# Transverse speed of sound and longitudinal speed of sound of crystals that contain copper

The transverse speed of sound and longitudinal speed of sound of 16 crystals that contain copper were calculated with PBEsol, using the unnamed code, and are collected in the table.

```
crystal	structure	transverse speed of sound (km/s)	longitudinal speed of sound (km/s)
Cs2InCuO2	C2/m	1.08	2.2
Th8CdCu3	P422	1.65	3.2
Ba2SrCaCu4Bi4	C2/m	1.97	3.4
CaCuAuSn2	P2/m	1.71	3.6
InCu2Au	P3m1	1.46	3.6
Ga2CuAgTe2Se2	C2	1.95	3.9
CoCuSn4	P4/mmm	2.07	4.1
CdCu2SnSe3S	Cm	1.99	4.1
InCuSeS	C2	1.99	4.2
Al2CuPt	P3m1	2.19	4.6
Ti2Al2Cu2PtIr	P-4m2	2.19	5.0
ScZnCu	Cmcm	2.66	5.1
TiAlCuRh	F-43m	2.75	5.9
Ni3Cu	Cu3Au type	3.12	6.0
Ni6Cu2C	Fm-3m	2.92	6.0
Hf3CuN4	Pm-3m	3.50	6.2
```

Hf3CuN4 has the highest longitudinal speed of sound in the table (6.2 km/s), and Cs2InCuO2 the lowest longitudinal speed of sound (2.2 km/s). The data show a tendency for the longitudinal speed of sound to be higher in crystals whose transverse speed of sound is higher. Ba2SrCaCu4Bi4 and CaCuAuSn2 depart from this tendency. Ba2SrCaCu4Bi4 has the higher transverse speed of sound (1.97 km/s against 1.71 km/s), yet its longitudinal speed of sound (3.4 km/s) is lower than that of CaCuAuSn2 (3.6 km/s).